Crystals that contain gold: Fermi velocity and density of states near the Fermi level

Below are the Fermi velocity and density of states near the Fermi level of 12 crystals that contain gold. They were calculated, not measured. The method was LDA, and the program was Quantum ESPRESSO. Each crystal structure was first relaxed with r2SCAN. The present values were calculated afterwards. Mean atomic masses come from the formulas alone. No calculation was needed for them.

| crystal | structure | mean atomic mass (u) | mean Fermi velocity (×10⁵ m/s) | DOS within 0.2 eV of the Fermi level (states/eV per atom) |
|---|---|---|---|---|
| InAu3 | Pmm2 | 176.4 | 11.5 | 0.28 |
| GaAuS2 | P-3m1 | 82.7 | 3.9 | 0.32 |
| CuAu3 | Pmm2 | 163.6 | 10.7 | 0.32 |
| AgAu3 | Pmm2 | 174.7 | 10.9 | 0.32 |
| Au3Pd | Pmm2 | 174.3 | 8.5 | 0.35 |
| GaAuSe2 | P-3m1 | 106.2 | 5.8 | 0.38 |
| YTlAu2 | Heusler | 171.8 | 8.4 | 0.45 |
| GaAuTe2 | P-3m1 | 130.5 | 7.2 | 0.46 |
| YNbCoAu | Amm2 | 109.4 | 3.4 | 0.53 |
| CoAuSn2 | P-3m1 | 123.3 | 6.1 | 0.57 |
| NiAuO2 | R-3m | 71.9 | 2.7 | 0.64 |
| LaAu | Cmcm | 167.9 | 4.4 | 0.75 |

Where the Fermi velocity is higher, the density of states near the Fermi level is mostly lower. Compare YTlAu2 with GaAuS2. YTlAu2 has the higher Fermi velocity of the two, 8.4 ×10⁵ m/s against 3.9 ×10⁵ m/s. Its density of states near the Fermi level is still higher, 0.45 states/eV per atom against 0.32 states/eV per atom. This pair is an exception. The density of states near the Fermi level increases at every step of the series GaAuS2 0.32 states/eV per atom, GaAuSe2 0.38 states/eV per atom, GaAuTe2 0.46 states/eV per atom. Only one element is replaced, each time by the next one down its group.